I ran r2SCAN calculations in VASP on 20 point defects in crystals that contain germanium, and the table below collects their distance to the site's neighbours and change in volume per atom.

| crystal | crystal structure | defect | mean distance to neighbours (Å) | change in volume (%) |
|---|---|---|---|---|
| LaPd2Ge2 | I4/mmm | Zr-doped, cell of 25 atoms | 3.28 | -2.6 |
| NaGe5 | P-42_1m | 5% In | 2.96 | 2.2 |
| GePb | zinc blende | 25% Bi | 2.81 | 3.0 |
| TiGe2 | Fddd | 8.33% Ta | 2.80 | 0.1 |
| TiTa2Si3Ge3 | C2 | 25% Hf | 2.77 | 1.7 |
| PdPtSiGe | Pm | 12.5% Ga | 2.68 | -0.3 |
| Si5GeSn4 | Cm | 25% Sb | 2.66 | 0.6 |
| Si3Ge5 | Cm | 16.7% Sb | 2.62 | 4.3 |
| GeSn | wurtzite | 25% P | 2.60 | -0.9 |
| SiGe5Sn2 | P3m1 | 12.5% In | 2.57 | -0.1 |
| KNaAl2Ge2 | P4mm | 12.5% Si | 2.55 | -0.5 |
| Ge3Sn | P-4m2 | 16.7% Al | 2.51 | 0.7 |
| Ge3N4 | Fd-3m | 12.5% Cl | 2.50 | 12.2 |
| ZnGeAs2 | I-42d | 25% Cu | 2.36 | -1.6 |
| Si2Ge | P3m1 | P-doped, cell of 24 atoms | 2.35 | -0.9 |
| SiGe | R3m | 14.3% P | 2.35 | -1.7 |
| Si2Ge2SnC | P3m1 | P-doped, cell of 24 atoms | 2.26 | 4.1 |
| Si5Ge7 | R3 | 7.14% N | 2.08 | -4.8 |
| SiGeO4 | Cmmm | Sb-doped, cell of 24 atoms | 2.04 | 6.0 |
| SiGeSnN4 | Imma | Al-doped, cell of 28 atoms | 2.01 | -0.3 |

Zr-doped LaPd2Ge2 has the largest distance to the site's neighbours here (3.28 Å), while Al-doped SiGeSnN4 has the smallest (2.01 Å). There is no evident trend connecting the distance to the site's neighbours with the change in volume per atom in these data. The 11 crystals that contain silicon have a mean distance to the site's neighbours of 2.40 Å. The others average 2.71 Å. I note that Si5Ge7 with 7.14% N and Sb-doped SiGeO4 are close in distance to the site's neighbours, 2.08 Å versus 2.04 Å, yet far apart in change in volume per atom, -4.8 % versus 6.0 %.